Crystals that contain gallium compared by band gap, effective hole mass and density

Here are 6 crystals that contain gallium, each with its band gap, effective hole mass and density. None of these numbers is measured. They come from r2SCAN+D4 calculations that I ran in VASP 6.6.1.

| crystal | band gap (eV) | hole mass (mₑ) | density (g/cm³) |
|---|---|---|---|
| AlGa3SbAs3 (Amm2) | 0.7 | 0.1 | 5.04 |
| Al2GaInSb4 (P-4m2) | 0.8 | 0.1 | 4.96 |
| GaAs (wurtzite) | 1.0 | 0.1 | 5.34 |
| AlGa3As3P (Amm2) | 1.5 | 0.2 | 4.66 |
| GaP (wurtzite) | 1.8 | 0.3 | 4.18 |
| GaN (wurtzite) | 2.4 | 0.4 | 6.14 |

The effective hole mass decreases step by step as one element moves down its group: GaN 0.4 mₑ, GaP 0.3 mₑ, GaAs 0.1 mₑ. Crystals with a larger band gap mostly turn out to have a larger effective hole mass as well. On average, the effective hole mass is 0.1 mₑ for the 3 crystals that contain aluminium and 0.3 mₑ for the rest. A calculation of this kind cannot settle whether every crystal here can be made, and a few of them exist only on paper.